## Results for crystals that contain arsenic: volume per atom, density of states near the Fermi level and density

The table lists the volume per atom, density of states near the Fermi level and density of 16 crystals that contain arsenic, calculated with PBEsol in GPAW 26.7.0.

```
crystal                volume per atom (Å³)  DOS within 0.2 eV of the Fermi level (states/eV per atom)  density (g/cm³)
Ba3LaAs2 (Immm)                       33.97                                                      0.854            5.709
CsSrFe4As4 (C2/m)                     19.39                                                      0.802            6.367
NbMoAs2 (P-6m2)                       16.32                                                      0.713            8.615
VMnAsP (P3m1)                         13.53                                                      0.711            6.498
GaBSbAs (Immm)                        18.14                                                      0.411            6.344
ScTaGa2As2 (F222)                     16.63                                                      0.389            8.574
SrPd2As2 (I4/mmm)                     19.51                                                      0.383            7.667
Y2Al3As2 (C2/m)                       19.74                                                      0.335            4.910
GaNiAs (half-Heusler)                 15.22                                                      0.326            7.395
SrAg2As2 (P4/nmm)                     21.52                                                      0.304            6.996
TaAs (NiAs type)                      16.99                                                      0.296           12.501
GaIn2SbAs4 (I-4)                      28.28                                                      0.281            5.290
Mg4AgAs3 (P-6m2)                      21.89                                                      0.258            4.077
MgAgAs (half-Heusler)                 19.85                                                      0.108            5.775
Ga2BiAs (R3m)                         27.20                                                      0.107            6.463
Ga2SbAs (R3m)                         25.79                                                      0.023            5.411
```

For most crystals in the table, a higher density is accompanied by a smaller volume per atom. Against this tendency, the volume per atom of Ga2BiAs (27.20 Å³) is larger than that of Y2Al3As2 (19.74 Å³), even though the density of Ga2BiAs (6.463 g/cm³) is higher than that of Y2Al3As2 (4.910 g/cm³). Density is set by mean atomic mass over volume per atom, and the heavier atoms of Ga2BiAs (105.8 u against 58.4 u for Y2Al3As2) more than offset its larger volume per atom. As a result, Ga2BiAs is the denser of the two. The density ranges from 4.077 g/cm³ for Mg4AgAs3 to 12.501 g/cm³ for TaAs.